## Computed density of states near the Fermi level and substitution energy for point defects in crystals that contain lithium

All entries in the table come from PBEsol calculations in Quantum ESPRESSO 7.5 and give the density of states near the Fermi level and substitution energy of 12 point defects in crystals that contain lithium.

```
crystal     crystal structure                      defect  DOS within 0.4 eV of the Fermi level (states/eV per atom)  substitution energy (eV)
LiZn3CdPt3              P-4m2  Na-doped, cell of 32 atoms                                                      0.325                     1.411
Li6Tl5Cd                 P3m1  Zn-doped, cell of 36 atoms                                                      0.322                     0.384
LiAl2AgPd4               R-3m  Ni-doped, cell of 32 atoms                                                      0.421                    -0.106
Li4RhH4                  I4/m   F-doped, cell of 36 atoms                                                      0.138                    -3.656
LiHg                CsCl type  Pb-doped, cell of 32 atoms                                                      0.304                     0.287
LiLaSb2                P4/nmm  Ba-doped, cell of 32 atoms                                                      0.302                     1.184
SrLi2             cubic Laves  Na-doped, cell of 48 atoms                                                      0.775                     0.046
CaLi2             cubic Laves  La-doped, cell of 24 atoms                                                      0.818                     0.646
Li                        bcc  Zr-doped, cell of 54 atoms                                                      0.537                     1.985
LiMg7                   P-6m2  Ag-doped, cell of 24 atoms                                                      0.382                    -0.347
LiTiO2                   R-3m  Zn-doped, cell of 28 atoms                                                      0.355                     3.242
LiRh2As               Heusler  Pt-doped, cell of 32 atoms                                                      0.606                     0.746
```

Values of density of states near the Fermi level range from 0.138 states/eV per atom for F-doped Li4RhH4 to 0.818 states/eV per atom for La-doped CaLi2. The table shows no clear relation between substitution energy and density of states near the Fermi level.